Each row holds one of 8 films with (11-20) faces. The columns give ionisation energy and electron affinity. The values come from calculations with revPBE+D3(BJ) in CP2K. The structures used here come from an earlier relaxation with PBEsol.

```
crystal           crystal structure    film  ionisation energy (eV)  electron affinity (eV)
MgZnCd2S4(11-20)               P3m1   8.0 Å                    6.12                   3.720
CdTe(11-20)                wurtzite   6.9 Å                    5.36                   3.209
MgO(11-20)                 wurtzite   8.3 Å                    5.26                   2.247
Al5SbAs4(11-20)                 R3m   6.1 Å                    5.12                   5.045
AlCuTe2(11-20)                 P3m1   6.4 Å                    5.03                   4.793
NaBiS2(11-20)                  R-3m  16.1 Å                    4.69                   3.139
Ge3C(11-20)                    P3m1   7.2 Å                    4.34                   4.304
Li2SnN2(11-20)                P-3m1   8.1 Å                    4.12                   3.496
```

At 5.045 eV, Al5SbAs4(11-20) has the largest electron affinity in the table. At the other end stands MgO(11-20), with 2.247 eV. No clear link between the electron affinity and the ionisation energy appears in these data.